The values in the table come from PBEsol calculations in VASP and give the surface energy, work function and mean nearest-neighbour distance of 8 films that contain rhenium.

| crystal | crystal structure | film | surface energy (J/m²) | work function (eV) | mean nearest-neighbour distance (Å) |
|---|---|---|---|---|---|
| HfRe2(10-10) | P6_3/mmc | 9.0 Å | 3.142 | 4.1 | 2.6595 |
| NbReSi(10-10) | P-62m | 17.7 Å | 2.872 | 4.5 | 2.5093 |
| RuRe3(100) | Imm2 | 6.8 Å | 3.738 | 4.6 | 2.5679 |
| TaReTe2S2(110) | Imm2 | 15.3 Å | 0.590 | 4.7 | 2.4791 |
| Re2SiGe(001) | P2_1 | 9.7 Å | 2.439 | 4.7 | 2.4246 |
| ReMo2(001) | Fmmm | 13.2 Å | 3.251 | 4.8 | 2.6450 |
| PtReTe2S2(110) | Imm2 | 5.1 Å | 0.418 | 4.9 | 2.3960 |
| PtRuRe2Si2(100) | Pmn2_1 | 5.9 Å | 2.676 | 5.1 | 2.4065 |

On the whole, the mean nearest-neighbour distance rises with the surface energy, with some exceptions. An exception is RuRe3(100): its surface energy of 3.738 J/m² is higher than that of HfRe2(10-10) (3.142 J/m²), while its mean nearest-neighbour distance of 2.5679 Å is smaller than that of HfRe2(10-10) (2.6595 Å).